The table lists defect formation energy, maximum gap near the Fermi level and maximum shift of a host atom for 13 point defects in crystals that contain aluminium, all calculated with LDA in the unnamed plane-wave code.

```
crystal          crystal structure                                               defect  defect formation energy (eV)  max. gap near the Fermi level (eV)  max. shift of a host atom (Å)
Al5GaAs3P2N                     Cm                    Ga interstitial, cell of 37 atoms                           1.1                               0.277                           0.65
GaAlAs2                      P-4m2                  As-on-Ga antisite, cell of 64 atoms                           2.0                               0.303                           0.14
Sc3AlN4                       Cmmm                         Al vacancy, cell of 31 atoms                           8.0                               0.339                           0.20
AlGaInAs3                       Cm    In-on-Al antisite (site 2 of 2), cell of 36 atoms                           0.6                               0.502                           0.14
AlGaCu2Se4                     I-4                         Al vacancy, cell of 39 atoms                           3.2                               0.636                           0.19
Al2AsP                         R3m  Al vacancy (next to 3 As and 1 P), cell of 51 atoms                           4.3                               0.946                           0.33
Al4C3                         R-3m            C vacancy (5-fold site), cell of 27 atoms                           2.9                               1.122                           0.26
Sc3Al3GaIn4BN12                 P3                    Li interstitial, cell of 25 atoms                           0.8                               1.146                           0.23
ScAlN2                        P3m1                    Sc interstitial, cell of 37 atoms                           4.9                               1.716                           0.65
YAl3O6                          R3                     H interstitial, cell of 41 atoms                           3.2                               2.881                           0.12
AlGa2InO6                       R3                         In vacancy, cell of 39 atoms                           8.7                               2.923                           0.19
ScAlGaInO6                      R3                  Al-on-In antisite, cell of 40 atoms                          -3.4                               3.508                           0.22
AlGaO3                         R3c                  Ga-on-Al antisite, cell of 40 atoms                           3.2                               4.167                           0.06
```

In maximum gap near the Fermi level, the table spanned 0.277 eV (the Ga interstitial in Al5GaAs3P2N) to 4.167 eV (the Ga-on-Al antisite in AlGaO3). The maximum gap near the Fermi level and the maximum shift of a host atom did not follow each other in any clear way here.

Defect energies are for neutral defects, with atoms taken from or given to the pure elements.